Below you'll find 10 films with (11-20) faces with their surface energy and work function. These are calculated values. The method was PBEsol, run in Quantum ESPRESSO 7.5.

```
crystal,crystal structure,film,surface energy (J/m²),work function (eV)
ZrHfCN(11-20),P3m1,6.4 Å,3.043,3.55
Sc3AlN4(11-20),R-3m,4.7 Å,3.136,3.43
In2NiCu2Au(11-20),P3m1,4.4 Å,1.011,4.43
TiAlN2(11-20),R-3m,8.7 Å,3.106,3.91
Zr3Hf(11-20),P-6m2,6.4 Å,1.891,3.34
CdCuSe2(11-20),R3m,6.0 Å,0.429,5.50
HfTaN2(11-20),P-6m2,4.5 Å,2.717,4.00
NaCoO2(11-20),R-3m,4.3 Å,1.622,3.44
Ag(11-20),R-3m,5.7 Å,1.195,4.27
PtTeS(11-20),P3m1,5.8 Å,0.892,5.13
```

Work function and surface energy mostly move in opposite directions. Where the work function is larger, the surface energy is usually lower. Against this, TiAlN2(11-20) has a larger work function than Zr3Hf(11-20) (3.91 eV against 3.34 eV). Its surface energy, 3.106 J/m², is higher than that of Zr3Hf(11-20), 1.891 J/m². The largest work function belongs to CdCuSe2(11-20), with 5.50 eV. The smallest belongs to Zr3Hf(11-20), with 3.34 eV.